# The outward shift of the neighbours and maximum shift of a host atom of point defects in crystals that contain germanium

This table gives the outward shift of the neighbours and maximum shift of a host atom of 9 point defects in crystals that contain germanium. The figures were calculated, using GFN1-xTB within tblite.

| crystal | crystal structure | defect | mean outward shift of neighbours (Å) | max. shift of a host atom (Å) |
|---|---|---|---|---|
| Si3Ge2Sn | P3m1 | Si vacancy (next to 3 Si and 1 Sn), cell of 23 atoms | −0.493 | 2.022 |
| GeSn | P3m1 | Ge vacancy (site 2 of 3), cell of 23 atoms | −0.470 | 1.624 |
| Si4GeSn3 | P2 | Si vacancy (site 2 of 3), cell of 31 atoms | −0.471 | 0.937 |
| Si3Ge5Sn2 | R3m | Si-on-Sn antisite (next to 4 Ge), cell of 30 atoms | −0.177 | 0.222 |
| Si5Ge5Sn4 | Cm | Sn-on-Ge antisite (site 3 of 5), cell of 28 atoms | 0.137 | 0.202 |
| Ge7Sn | P3m1 | Sn-on-Ge antisite (site 3 of 7), cell of 32 atoms | 0.133 | 0.175 |
| SiGe7 | Amm2 | Ge vacancy (site 1 of 5), cell of 31 atoms | −0.119 | 0.167 |
| GeC | P3m1 | C vacancy (site 3 of 5), cell of 29 atoms | −0.084 | 0.103 |
| SiGe6 | R-3m | Ge-on-Si antisite, cell of 56 atoms | 0.028 | 0.037 |

There is a tendency, rather than a strict rule, for a larger outward shift of the neighbours to accompany a smaller maximum shift of a host atom. Compare the Sn-on-Ge antisite in Si5Ge5Sn4 with the C vacancy in GeC. The outward shift of the neighbours is 0.137 Å for the Sn-on-Ge antisite in Si5Ge5Sn4 and −0.084 Å for the C vacancy in GeC, so the Sn-on-Ge antisite in Si5Ge5Sn4 has the larger outward shift of the neighbours, but its maximum shift of a host atom is larger: 0.202 Å against 0.103 Å. The largest outward shift of the neighbours in the table belongs to the Sn-on-Ge antisite in Si5Ge5Sn4, at 0.137 Å, and the smallest to the Si vacancy in Si3Ge2Sn, at −0.493 Å.